The table below holds calculated values of work function and mean nearest-neighbour distance for 13 films with (010) faces. All of them come from PBEsol runs in VASP.

| crystal | crystal structure | film | work function (eV) | mean nearest-neighbour distance (Å) |
|---|---|---|---|---|
| CN(010) | – | 11 Å, C at the surface | 4.2 | 1.4099 |
| CoB(010) | Pnma | 7.6 Å | 5.5 | 1.9323 |
| ZrTiN2(010) | C2/m | 4.7 Å | 3.1 | 2.0946 |
| CaBAs(010) | C2/m | 7.1 Å | 3.4 | 2.2618 |
| CoCuSi2(010) | Pmc2_1 | 11.3 Å | 4.1 | 2.2856 |
| AlNi2As(010) | Pmc2_1 | 11.1 Å | 4.7 | 2.3197 |
| CoNiGe2(010) | Pmn2_1 | 10.6 Å | 4.7 | 2.3331 |
| Pd7Se2(010) | P2_1/c | 5.3 Å | 4.8 | 2.4172 |
| ZrNiSi2(010) | Pmn2_1 | 11.3 Å | 3.4 | 2.4254 |
| Ni3Te2(010) | P2_1/m | 7.5 Å | 4.7 | 2.4255 |
| PdPtTe2(010) | P2_1/m | 8.0 Å | 4.6 | 2.5838 |
| TaAgW3(010) | Cm | 9.1 Å | 4.8 | 2.6652 |
| TiTaAl4(010) | Amm2 | 5.9 Å | 4.4 | 2.7387 |

The mean nearest-neighbour distance ranges from 1.4099 Å for CN(010) to 2.7387 Å for TiTaAl4(010). Across these crystals, the mean nearest-neighbour distance does not follow the work function in any clear way.